Band gap, ionisation energy and electron affinity for a set of films that contain zinc

I ran HSE06@PBE calculations in GPAW 26.7.0 for 8 films that contain zinc, and the table below gives the band gap, ionisation energy and electron affinity that came out of them. Before these calculations, the structures were relaxed with PBEsol.

```
crystal            crystal structure    film  band gap (eV)  ionisation energy (eV)  electron affinity (eV)
NaZnF3(001)                     Pnma   8.1 Å            6.1                   9.250                    3.13
ZnSnO3(001)                     C2/m  17.6 Å            3.0                   9.119                    6.12
MgZnS2(11-20)                    R3m   3.9 Å            4.3                   7.208                    2.94
MgZnSe2(11-20)                   R3m   6.1 Å            3.2                   6.474                    3.24
Zn2HgSeS2(100)                  Imm2   7.9 Å            2.6                   6.434                    3.88
Zn2TeS(11-20)                    R3m   4.0 Å            3.6                   6.361                    2.76
ZnBe2CdTe3Se(010)                 Cm  10.3 Å            2.7                   5.921                    3.20
MgZnHgTe3(100)                  Imm2   6.7 Å            2.0                   5.579                    3.55
```

The electron affinity tends to move opposite to the band gap, in the sense that crystals whose band gap is larger mostly have a smaller electron affinity. NaZnF3(001) and Zn2TeS(11-20) go against the trend. With a band gap of 6.1 eV, NaZnF3(001) lies above Zn2TeS(11-20) at 3.6 eV, while its electron affinity is larger, at 3.13 eV against 2.76 eV. A further case is ZnSnO3(001) set against MgZnHgTe3(100). Even though the band gap of ZnSnO3(001) (3.0 eV) is larger than that of MgZnHgTe3(100) (2.0 eV), its electron affinity is larger, at 6.12 eV compared with 3.55 eV for MgZnHgTe3(100). Of all the crystals in the table, ZnSnO3(001) has the largest electron affinity, at 6.12 eV, while Zn2TeS(11-20) has the smallest, at 2.76 eV.